Using PBEsol as implemented in VASP 6.6.1, the mean nearest-neighbour distance and work function were calculated for 13 films that contain lanthanum. The results are shown below.

| crystal | crystal structure | film | mean nearest-neighbour distance (Å) | work function (eV) |
|---|---|---|---|---|
| LaYC(11-20) | – | 7 Å, La at the surface | 2.34 | 2.4 |
| LaIrSi3(100) | I4mm | 4.3 Å | 2.52 | 4.2 |
| LaCu2(10-11) | P6/mmm | 5.3 Å | 2.55 | 2.5 |
| La2CCl(11-20) | R-3m | 7.6 Å | 2.55 | 2.4 |
| La2Al6AuPt(010) | Cm | 6.5 Å | 2.64 | 4.0 |
| La2Ni2I(11-20) | P-6m2 | 4.1 Å | 2.64 | 3.1 |
| LaGaSi(11-20) | – | 8 Å, Si at the surface | 2.70 | 3.9 |
| LaGaGe(11-20) | – | 8 Å, Ge at the surface | 2.74 | 3.9 |
| LaS(001) | rock salt | 5.8 Å | 2.87 | 2.4 |
| LaTe(110) | rock salt | 13.6 Å | 3.14 | 2.8 |
| LaTe2(100) | Pma2 | 11.3 Å | 3.18 | 4.9 |
| CaLaCd2(110) | Heusler | 5.4 Å | 3.19 | 3.3 |
| Ca2La3(0001) | – | 15 Å, Ca at the surface | 3.65 | 3.1 |

Comparing the mean nearest-neighbour distance and the work function column, we find no clear trend between them. The mean nearest-neighbour distance is 2.52 Å for LaIrSi3(100) and 2.55 Å for La2CCl(11-20), nearly the same. The work function, however, is 4.2 eV for the first and 2.4 eV for the second.